For 20 crystals that contain oxygen, the maximum zone-centre phonon frequency without LO shift, minimum optical phonon frequency and density were calculated with PET-OMAD-S+D3(BJ) using UPET, and the results are given below.

```
crystal,structure,"max. phonon at Γ, no LO shift (cm⁻¹)",min. optical phonon at Γ (cm⁻¹),density (g/cm³)
H3C8N2O2,P2_1,3157.3,23.69,1.70
CO2,R-3c,2379.8,10.62,1.64
SiO2,P6_222,1176.1,-70.44,2.42
WSiO5,I4mm,1094.0,-194.50,4.73
V2O5,P2_1/m,1077.5,98.62,3.94
Si2N2O,Cmc2_1,1055.5,173.93,2.83
TiWO5,I4mm,1023.0,-187.99,4.30
WSnO5,I4mm,1022.7,-158.18,4.94
TiO2,P3_221,979.0,30.47,2.29
CaWO4,I4_1/a,904.2,70.27,6.41
GeO2,P3_221,894.7,117.66,4.43
InAgW2O8,P2,866.4,74.87,8.19
Al2O3,C2/m,825.0,194.29,3.65
BaCaTi2O6,Fm-3m,823.8,-133.74,5.22
BaSrTi2O6,Fm-3m,800.1,-68.33,5.80
TiO2,P4_2/mnm,799.3,54.81,4.35
AlInCu2O4,P-3m1,760.2,39.44,6.01
Li2VBiO6,R3,751.0,138.08,5.85
Li2BiSbO6,R3,610.7,109.80,6.40
BaO,P6_3/mmc,278.0,68.64,5.36
```

As a tendency, the density decreases as the maximum zone-centre phonon frequency without LO shift increases, so crystals with a higher maximum zone-centre phonon frequency without LO shift mostly show a lower density. The tendency does not hold for CaWO4 and TiO2 (P4_2/mnm). Although the maximum zone-centre phonon frequency without LO shift of CaWO4 is higher (904.2 cm⁻¹ against 799.3 cm⁻¹), its density is higher (6.41 g/cm³ against 4.35 g/cm³). The maximum zone-centre phonon frequency without LO shift ranges from 278.0 cm⁻¹ for BaO to 3157.3 cm⁻¹ for H3C8N2O2. The phonon frequencies are listed in the table, where imaginary frequencies are written as negative numbers. Any such value means the structure is not stable in this form.